**Surface energy and minimum direct gap for a set of films that contain titanium**

For 11 films that contain titanium, the surface energy and minimum direct gap were calculated with PBEsol, using VASP 6.6.1. The values are collected below.

```
crystal	crystal structure	film	surface energy (J/m²)	minimum direct gap (eV)
Cs2TiBr2Cl4(110)	Imm2	6.0 Å	0.067	1.931
Rb2TiCl6(111)	Fm-3m	11.4 Å	0.069	2.228
Cs2TiCl6(111)	Fm-3m	11.8 Å	0.069	2.327
TiAg4S4(100)	I-42m	8.8 Å	0.606	0.652
ZrTiPb2O6(010)	Amm2	16.0 Å	0.793	2.394
HfTiSe4(010)	Pc	19.4 Å	0.968	0.491
BaSrHfTiO6(100)	I-4	5.7 Å	1.006	3.618
TiO2(101)	P4_2/mnm	9.9 Å	1.113	2.113
Sr2ZrTiO6(100)	I4/m	8.4 Å	1.141	2.945
ZrTiO4(001)	C2/m	14.4 Å	1.289	2.832
TiSiO4(001)	P2/c	8.9 Å	1.315	1.913
```

Of the crystals in the table, TiSiO4(001) has the highest surface energy, 1.315 J/m², and Cs2TiBr2Cl4(110) the lowest, 0.067 J/m². Knowing the minimum direct gap of a crystal in this set says little about its surface energy. Cs2TiBr2Cl4(110) and TiSiO4(001) have nearly the same minimum direct gap, 1.931 eV and 1.913 eV, yet their surface energies clearly differ: 0.067 J/m² and 1.315 J/m².